## Results for crystals that contain cobalt: minimum optical phonon frequency, longitudinal speed of sound and shear modulus

The following table holds minimum optical phonon frequency, longitudinal speed of sound and shear modulus of 12 crystals that contain cobalt, as computed with PET-OMat-S in UPET.

| crystal | structure | min. optical phonon at Γ (cm⁻¹) | longitudinal speed of sound (km/s) | shear modulus (GPa) |
|---|---|---|---|---|
| CdCoO2 | P4/mmm | -103 | 5.467 | 50.16 |
| K2InCoF6 | Fm-3m | -67 | 4.808 | 22.24 |
| AlCo2Ir | Immm | 46 | 5.201 | 83.15 |
| Co2Cu2N | P4/mmm | 71 | 5.698 | 64.09 |
| Ta3AlCo8 | C2/m | 76 | 5.531 | 104.70 |
| Co3PtGe4 | Pm | 87 | 4.931 | 64.08 |
| Fe2Co3Ag3 | P4mm | 89 | 4.422 | 42.73 |
| TaCo2Ag | P4/mmm | 91 | 5.138 | 92.48 |
| ZrHfCo4Si4 | Cmmm | 98 | 6.388 | 98.71 |
| Co4B3 | C2/c | 111 | 7.109 | 96.34 |
| Fe2Co3Cu3 | P-4m2 | 139 | 5.391 | 69.31 |
| NbCoNiIr | Pmmm | 143 | 5.662 | 125.69 |

Among these crystals, NbCoNiIr shows the highest shear modulus (125.69 GPa), while K2InCoF6 shows the lowest (22.24 GPa). The table shows the shear modulus mostly following the longitudinal speed of sound: higher longitudinal speed of sound, higher shear modulus. CdCoO2 and TaCo2Ag do not fit the tendency. With the higher longitudinal speed of sound (5.467 km/s against 5.138 km/s), CdCoO2 still has the lower shear modulus (50.16 GPa against 92.48 GPa). Likewise, the comparison of Co4B3 with NbCoNiIr runs against the tendency. Co4B3 has the higher longitudinal speed of sound, 7.109 km/s compared with 5.662 km/s, but its shear modulus of 96.34 GPa is lower than the 125.69 GPa we compute for NbCoNiIr. The longitudinal speed of sound hardly separates Co2Cu2N (5.698 km/s) from NbCoNiIr (5.662 km/s). The shear modulus does, with 64.09 GPa against 125.69 GPa.

We write imaginary phonon frequencies as negative values in the table. A structure with one of them is not stable in this form.